The Poisson's ratio, bulk modulus and density of crystals of three elements

The table below gives the Poisson's ratio, bulk modulus and density of 9 crystals of three elements, calculated with MACE-MPA-0 in MACE 0.3.16.

| crystal | structure | Poisson's ratio | bulk modulus (GPa) | density (g/cm³) |
|---|---|---|---|---|
| Al2CuRu | P4/mmm | 0.26 | 160.87 | 6.8 |
| CoNiRu | C2/m | 0.30 | 227.85 | 10.0 |
| LiCuO | Cmme | 0.40 | 71.04 | 3.7 |
| La8Sn5Pb | I-4 | 0.24 | 36.83 | 6.7 |
| Zn3CdO4 | Cm | 0.37 | 113.50 | 5.7 |
| MgCd3O4 | Pm-3m | 0.32 | 126.88 | 6.9 |
| Al2NiB6 | R-3m | 0.39 | 220.02 | 4.0 |
| Zn3CdO4 | P-43m | 0.37 | 115.88 | 5.8 |
| InCu3S3 | R-3 | 0.31 | 54.88 | 5.3 |

On the whole, a higher Poisson's ratio goes with a lower density. Compare CoNiRu with La8Sn5Pb: the Poisson's ratio is 0.30 for CoNiRu and 0.24 for La8Sn5Pb, so higher for CoNiRu, whereas the density of CoNiRu, 10.0 g/cm³, is higher than that of La8Sn5Pb, 6.7 g/cm³. Of the crystals listed, CoNiRu has the highest density (10.0 g/cm³) and LiCuO the lowest density (3.7 g/cm³).